## Mean nearest-neighbour distances of crystals of space group R-3m: calculated values

For 16 crystals of space group R-3m, the mean nearest-neighbour distances were computed with PBE in VASP, and the results appear in the table. Unlike the other columns, the mean atomic mass required no calculation beyond the formula.

| crystal | mean nearest-neighbour distance (Å) | mean atomic mass (u) |
|---|---|---|
| Ba4TlCdSn2 | 3.682 | 137.9 |
| Pb4SeS3 | 3.020 | 125.5 |
| YTlS2 | 2.886 | 89.4 |
| Ba2HN | 2.833 | 72.4 |
| YAgS2 | 2.770 | 65.2 |
| WMo | 2.726 | 139.9 |
| Ag2ClF | 2.597 | 67.5 |
| InFe2Co4Pb | 2.573 | 83.7 |
| GdInN2 | 2.420 | 75.0 |
| Co3RuSi8 | 2.312 | 41.9 |
| ZnGeO2 | 2.241 | 42.5 |
| NaPd2O3 | 2.112 | 47.3 |
| TiCr3N | 2.086 | 43.6 |
| Li3Ni3CuO8 | 1.966 | 25.9 |
| ZrSi4N5 | 1.957 | 27.4 |
| TlCuO2 | 1.952 | 75.0 |

The mean nearest-neighbour distance ranged from 1.952 Å for TlCuO2 to 3.682 Å for Ba4TlCdSn2. Crystals with a larger mean nearest-neighbour distance mostly had a higher mean atomic mass as well. One exception was Co3RuSi8 compared with TlCuO2. Its mean nearest-neighbour distance was larger, at 2.312 Å versus 1.952 Å, but its mean atomic mass, at 41.9 u, was lower than the 75.0 u of TlCuO2. Although the mean nearest-neighbour distance of YAgS2 (2.770 Å) was close to that of WMo (2.726 Å), their mean atomic masses differed markedly, at 65.2 u and 139.9 u.